# Table of transverse speed of sound, longitudinal speed of sound and elastic constant C13 for crystals that contain phosphorus

We calculate the transverse speed of sound, longitudinal speed of sound and elastic constant C13 of 16 crystals that contain phosphorus. We use LDA and run the calculations in GPAW. The table below shows the results.

```
crystal	structure	transverse speed of sound (km/s)	longitudinal speed of sound (km/s)	C13 (GPa)
GaBP2	P-4m2	4.67	7.8	79.80
GaBP2	P3m1	4.61	7.7	47.50
LiZrSiP	P4/nmm	4.58	7.3	61.26
NbP	I4_1md	4.17	7.4	142.49
InBPN	P3m1	3.93	6.9	60.10
GaAlP2	P-4m2	3.90	6.9	68.22
NaCaP	P-62m	3.84	6.3	26.17
BaPd2P2	I4/mmm	2.65	4.9	84.34
InP	wurtzite	2.63	4.9	39.67
In2BAsP2	I-4m2	2.59	5.1	66.60
In4AsP3	I-42m	2.53	4.7	54.72
KSnP	P6_3mc	2.41	4.1	19.03
AlTlAsP	P3m1	2.31	4.3	37.85
GaTlAsP	R3m	2.29	4.2	37.04
In2SbP	P-4m2	2.19	4.1	44.91
In4SbAs2P	P-42m	2.18	4.1	47.10
```

The table shows a trend. The transverse speed of sound is usually higher in crystals whose longitudinal speed of sound is higher. An exception is GaTlAsP against KSnP: GaTlAsP has the higher longitudinal speed of sound of the two (4.2 km/s against 4.1 km/s), yet its transverse speed of sound of 2.29 km/s is lower than that of KSnP (2.41 km/s). The 5 crystals that contain arsenic have a mean longitudinal speed of sound of 4.5 km/s. The others have a mean of 6.2 km/s.